### Results for point defects in crystals that contain oxygen, change in volume per atom, distance to the site's neighbours and gap between filled and empty levels

All 11 point defects in crystals that contain oxygen in the table were run through the unnamed plane-wave code with r2SCAN+D3(BJ)-ATM to obtain their change in volume per atom, distance to the site's neighbours and gap between filled and empty levels.

| crystal | crystal structure | defect | change in volume (%) | mean distance to neighbours (Å) | gap between filled and empty levels (eV) |
|---|---|---|---|---|---|
| LaTaO4 | Cmc2_1 | 6.25% Se | 5.068 | 2.55 | 2.8 |
| Nb2O5 | C2/c | V-doped, cell of 28 atoms | −1.694 | 1.92 | 2.6 |
| GaInO3 | P6_3/mmc | 7.14% Al | −0.408 | 1.87 | 2.3 |
| InAgO2 | R-3m | Ga-doped, cell of 28 atoms | −2.928 | 2.01 | 0.8 |
| HgO | Pnma | Au-doped, cell of 32 atoms | −1.239 | 2.04 | 0.5 |
| Sr3SiO | Imma | Sn-doped, cell of 40 atoms | 0.832 | 3.60 | 0.4 |
| ZnGeO3 | R3c | Ga-doped, cell of 40 atoms | 1.974 | 1.94 | 0.0 |
| Zn3CdO4 | P3m1 | 16.7% Al | −2.771 | 1.87 | 0.0 |
| InGaZnO4 | R3m | F-doped, cell of 28 atoms | 2.201 | 2.28 | 0.0 |
| Ge2SnO6 | C2 | Ta-doped, cell of 36 atoms | 2.404 | 1.85 | 0.0 |
| TiSn3O8 | C222 | 11.1% Sb | 0.575 | 2.02 | 0.0 |

Plotted against each other, gap between filled and empty levels and distance to the site's neighbours scatter without a clear trend in this set. Among the 3 crystals that contain zinc, the mean gap between filled and empty levels comes to 0.0 eV, while the others have a mean of 1.2 eV.